We calculate the bulk modulus, elastic constant C11, shear modulus and formation energy of 6 crystals of three elements with rev-vdW-DF2 in VASP 6.6.1, and the table below gives the results.

| crystal | structure | bulk modulus (GPa) | C11 (GPa) | shear modulus (GPa) | formation energy (eV/atom) |
|---|---|---|---|---|---|
| CrMoSe4 | P-6m2 | 48.14 | 169.66 | 34 | -0.5781 |
| WSeS | P3m1 | 47.87 | 167.06 | 30 | -0.7493 |
| SnPb3O6 | R3 | 55.15 | 150.65 | 25 | -1.3506 |
| AlSiSe | R-3m | 38.32 | 111.47 | 23 | -0.5101 |
| Ga2TeSe | R3m | 26.77 | 76.68 | 16 | -0.4187 |
| GaInTe2 | P-6m2 | 22.54 | 56.85 | 13 | -0.2922 |

The formation energy ranges from -1.3506 eV/atom for SnPb3O6 to -0.2922 eV/atom for GaInTe2. We see bulk modulus and formation energy move in opposite directions in most rows: a crystal with a higher bulk modulus usually has a lower formation energy. CrMoSe4 and WSeS go against this tendency. The bulk modulus of CrMoSe4 is higher (48.14 GPa against 47.87 GPa), yet its formation energy is higher (-0.5781 eV/atom against -0.7493 eV/atom).